Table of degrees of spin polarisation near the Fermi level for crystals that contain carbon

Listed below are 8 crystals that contain carbon with their degrees of spin polarisation near the Fermi level. These are calculated values, obtained with r2SCAN in the unnamed plane-wave code. Before these calculations, the structures were relaxed with PBEsol. The mean atomic mass in the table is not a result of the calculations. It follows directly from the formula.

```
crystal,structure,mean atomic mass (u),degree of spin polarisation (%)
ErNbC2,R-3m,71.05,90.3
Mn4Co4CS,P4/mmm,49.96,46.4
Co4Ni4CN,P4/mmm,49.65,74.6
EuZrC4,C2/m,48.54,35.6
Fe4Co4CN,P4/mmm,48.51,71.6
Mn4Co4CO,P4/mmm,48.35,48.4
Mn4Co4CN,P4/mmm,48.15,13.5
CrMoCN,P3m1,43.49,28.2
```

The degree of spin polarisation near the Fermi level ranges from 13.5 % for Mn4Co4CN to 90.3 % for ErNbC2. Crystals with a higher mean atomic mass tend, on the whole, to have a higher degree of spin polarisation near the Fermi level as well. This does not hold for Mn4Co4CS and Fe4Co4CN. The mean atomic mass of Mn4Co4CS is higher, at 49.96 u against 48.51 u, but its degree of spin polarisation near the Fermi level is lower, at 46.4 % against 71.6 %. Although the mean atomic mass of Fe4Co4CN and that of Mn4Co4CN are almost equal, at 48.51 u and 48.15 u, their degree of spin polarisation near the Fermi level differs clearly: 71.6 % against 13.5 %. Averaged over the 3 crystals that contain manganese, the degree of spin polarisation near the Fermi level is 36.1 %. For the remaining crystals it is 60.1 %.